I calculated band gap and effective hole mass for 8 crystals that contain oxygen with PBEsol, using VASP. The results are collected in the table below.

| crystal | structure | band gap (eV) | hole mass (mₑ) |
|---|---|---|---|
| ScGaSi2O7 | C2 | 4.147 | 2.09 |
| RbScTi2O6 | I-42m | 1.948 | 1.07 |
| Na2Zn2O3 | P4_32_12 | 1.257 | 0.83 |
| InBO3 | R-3c | 2.854 | 1.54 |
| SrLaGaO4 | I4mm | 3.256 | 2.25 |
| RbLiTa2O6 | R32 | 2.295 | 1.88 |
| Y2Ti2O7 | C2/m | 3.873 | 1.69 |
| TaNbAg2O6 | R32 | 1.352 | 1.64 |

I find the largest effective hole mass for SrLaGaO4 (2.25 mₑ) and the smallest for Na2Zn2O3 (0.83 mₑ). The effective hole mass and the band gap tend to rise together: a larger effective hole mass usually comes with a larger band gap. An exception is SrLaGaO4: its effective hole mass (2.25 mₑ) is larger than that of ScGaSi2O7 (2.09 mₑ), yet its band gap (3.256 eV) is smaller than that of ScGaSi2O7 (4.147 eV).